Volume per atom and formation energy in a set of crystals that contain niobium

The table below lists the volume per atom and formation energy of 8 crystals that contain niobium, and every value in it was calculated with PBE+D3(BJ) in VASP 6.6.1.

```
crystal,structure,volume per atom (Å³),formation energy (eV/atom)
Ti2NbSnS8,P-1,19.65,-1.050
Nb3MoS8,P-6m2,18.37,-1.111
TaNbW2Se8,P3m1,20.57,-0.678
Nb3VSe8,P3m1,20.27,-0.813
TaNbTe2Se2,Cm,23.32,-0.606
Nb2O5,Pmmn,14.08,-2.675
NbW3Se8,Imm2,20.11,-0.624
NbMoS4,P2/m,17.93,-0.929
```

If we sort the table by formation energy, TaNbTe2Se2 comes out on top with -0.606 eV/atom, and Nb2O5 sits at the bottom with -2.675 eV/atom. The volume per atom and the formation energy generally go up together here: where the volume per atom is larger, the formation energy is usually higher too.

Not every pair follows the trend, however. Ti2NbSnS8 has a larger volume per atom than NbMoS4, with 19.65 Å³ compared with 17.93 Å³, but its formation energy of -1.050 eV/atom is lower than the -0.929 eV/atom of NbMoS4. It can also help to split the table into groups. The 4 crystals that contain selenium have a mean formation energy of -0.680 eV/atom, while the rest have a mean of -1.441 eV/atom.